**Calculated volume per atom, density and net spin moment per atom of crystals that contain nickel**

The table covers 11 crystals that contain nickel. Its columns give the volume per atom, density and net spin moment per atom. Every value comes from a calculation with HSE06 in the unnamed plane-wave code.

| crystal | structure | volume per atom (Å³) | density (g/cm³) | net moment per atom (μB) |
|---|---|---|---|---|
| La2NiSe4 | I4/mmm | 24.790 | 6.243 | 0.00 |
| La2NiS4 | I4/mmm | 21.633 | 5.096 | 0.00 |
| Sr3NiO4 | Pm-3m | 15.368 | 5.207 | 0.25 |
| BaNi3O4 | Cmmm | 14.784 | 5.299 | 0.25 |
| CoNiPt2 | P4/mmm | 13.726 | 15.358 | 1.08 |
| La2NiO4 | I4/mmm | 13.375 | 7.103 | 0.00 |
| Fe2Ni4Pt3 | C2/m | 13.182 | 13.041 | 1.29 |
| FeCoNi4Pt3 | Cm | 13.105 | 13.161 | 1.19 |
| Fe7Ni2 | P-31m | 12.344 | 7.598 | 2.54 |
| NiAuO2 | R-3m | 11.541 | 10.347 | 0.26 |
| LiNi8 | I4/mmm | 11.054 | 7.953 | 0.66 |

Averaged over the 3 crystals that contain iron, the net spin moment per atom is 1.67 μB. Averaged over the others, it is 0.31 μB. Where the net spin moment per atom is larger, the density is mostly higher too. Fe7Ni2 is an exception. Its net spin moment per atom is larger than that of CoNiPt2, 2.54 μB against 1.08 μB. Yet its density is lower, 7.598 g/cm³ against 15.358 g/cm³. Sr3NiO4 and La2NiO4 form another exception. Sr3NiO4 has the larger net spin moment per atom, 0.25 μB against 0.00 μB. Its density is nonetheless lower, 5.207 g/cm³ against 7.103 g/cm³.